Computed Fermi velocity, formation energy and density of states near the Fermi level of crystals that contain titanium

The values of Fermi velocity, formation energy and density of states near the Fermi level in the table come from PBEsol calculations in VASP on 12 crystals that contain titanium.

| crystal | mean Fermi velocity (×10⁵ m/s) | formation energy (eV/atom) | DOS within 0.2 eV of the Fermi level (states/eV per atom) |
|---|---|---|---|
| TiCuO2 (R-3m) | 3.0 | -2.0438 | 0.56 |
| TiN (zinc blende) | 5.1 | -1.5749 | 0.43 |
| TiNbN2 (Pmm2) | 2.8 | -1.4754 | 0.60 |
| TiTaC (P3m1) | 2.7 | -0.6405 | 0.97 |
| TiCrSi2 (Imm2) | 3.3 | -0.3828 | 0.52 |
| TiNbGe2 (R-3m) | 3.5 | -0.3626 | 0.63 |
| TiTaAlRu (Pmmm) | 3.8 | -0.3590 | 0.86 |
| Ti2NiMo (P4/mmm) | 2.9 | -0.2852 | 0.91 |
| TiNb2Re (P2/m) | 4.0 | -0.1704 | 1.02 |
| TiNbAl2 (Heusler) | 3.3 | -0.1479 | 1.01 |
| TiCu2Mo (Pmmm) | 3.7 | 0.0788 | 0.98 |
| TiGeSnC (P3m1) | 2.8 | 0.4806 | 0.70 |

Where the formation energy is higher, the density of states near the Fermi level is usually higher too. An exception is TiGeSnC, whose formation energy of 0.4806 eV/atom is higher than that of TiTaC (-0.6405 eV/atom), while its density of states near the Fermi level, 0.70 states/eV per atom, is lower than that of TiTaC, 0.97 states/eV per atom. The density of states near the Fermi level ranges from 0.43 states/eV per atom for TiN to 1.02 states/eV per atom for TiNb2Re.